## Crystals of three elements: effective electron mass and minimum direct gap

Take 7 crystals of three elements. Their effective electron mass and minimum direct gap, as listed below, were obtained from rVV10 calculations in VASP 6.6.1. All structures had already been relaxed with PBE. The values here were calculated on those structures. Keep in mind that the mean atomic mass is not computed. It is fixed by the formula.

| crystal | structure | electron mass (mₑ) | minimum direct gap (eV) | mean atomic mass (u) |
|---|---|---|---|---|
| TiSiC2 | P-4m2 | 0.5 | 0.418 | 24.99 |
| AlIn4P5 | Imm2 | 0.1 | 0.698 | 64.11 |
| ZrSiC2 | P6_3mc | 0.2 | 0.727 | 35.83 |
| Sr4Sb2O | I4/mmm | 0.2 | 1.057 | 87.14 |
| HfSiC2 | P6_3mc | 0.3 | 1.116 | 57.65 |
| Ga3AlN4 | R-3m | 0.3 | 1.276 | 36.52 |
| CaHfO3 | cubic perovskite | 0.4 | 3.955 | 53.31 |

In the table, CaHfO3 has the largest minimum direct gap. That value is 3.955 eV. At the other end sits TiSiC2, with 0.418 eV. Sorting by minimum direct gap does not sort the effective electron mass. The two look unrelated in this set of crystals.